The table below lists the gap between filled and empty levels and maximum atomic spin moment of 10 point defects in crystals that contain nitrogen. All values were calculated with HSEsol in VASP 6.6.1. Structural relaxation was not part of these runs. It had been done before, with PBEsol.

| crystal | crystal structure | defect | gap between filled and empty levels (eV) | max. spin moment of an atom (μB) |
|---|---|---|---|---|
| AlGa2N3 | Immm | Ti-doped, cell of 30 atoms | 1.09 | 0.87 |
| La3Al3N2O6 | Cm | Al vacancy (4-fold site), cell of 27 atoms | 0.22 | 0.90 |
| TiGeN2O | Cm | 8.33% C | 1.58 | 0.35 |
| Sc2AlGaN4 | P3m1 | N vacancy (next to 1 Al and 3 Sc), cell of 31 atoms | 0.64 | 0.12 |
| Si5GeN8 | Pm | 20% Al | 0.00 | 0.33 |
| Li3N | P6/mmm | Ni-doped, cell of 32 atoms | 0.53 | 0.92 |
| Ga3InN4 | P3m1 | In vacancy, cell of 31 atoms | 0.72 | 0.53 |
| Si3Ge3N8 | R3 | Ge vacancy, cell of 27 atoms | 1.26 | 0.58 |
| GaAl3N4 | P-42m | Pb-doped, −3% biaxial strain in the (001) plane, cell of 32 atoms | 0.66 | 0.15 |
| AlB2N3 | I-4m2 | Cd-doped, cell of 30 atoms | 0.00 | 0.13 |

In the maximum atomic spin moment column, the top value is found for Ni-doped Li3N and the bottom value for the N vacancy in Sc2AlGaN4, 0.92 μB and 0.12 μB respectively. Sorting by maximum atomic spin moment does not put the gap between filled and empty levels values into any recognisable order.